Table of band gap and mean nearest-neighbour distance for crystals of space group R-3

Listed below are 11 crystals of space group R-3. For each, the band gap and mean nearest-neighbour distance were calculated with PBEsol, using GPAW 26.7.0.

```
crystal    band gap (eV)  mean nearest-neighbour distance (Å)
MgTiAl2O6            3.2                               1.8810
AlBiO3               3.0                               1.9432
CaSnF6               5.7                               2.0079
CdSnF6               3.9                               2.0091
CsBiF6               3.3                               2.1511
InBiO3               1.6                               2.1896
Cu3BiS3              0.6                               2.3925
AlInS3               1.5                               2.4238
BaMo6S8              0.0                               2.4311
Ge                   0.0                               2.4845
ZrTiTa12             0.0                               2.8227
```

A mean band gap of 4.3 eV holds for the 3 crystals that contain fluorine. The remaining crystals give a mean of 1.2 eV. In most cases, the crystal with the larger band gap has the smaller mean nearest-neighbour distance. Some pairs break this pattern. CaSnF6 and MgTiAl2O6 go against this tendency. CaSnF6 has the larger band gap of the two (5.7 eV against 3.2 eV). Yet its mean nearest-neighbour distance is larger (2.0079 Å against 1.8810 Å).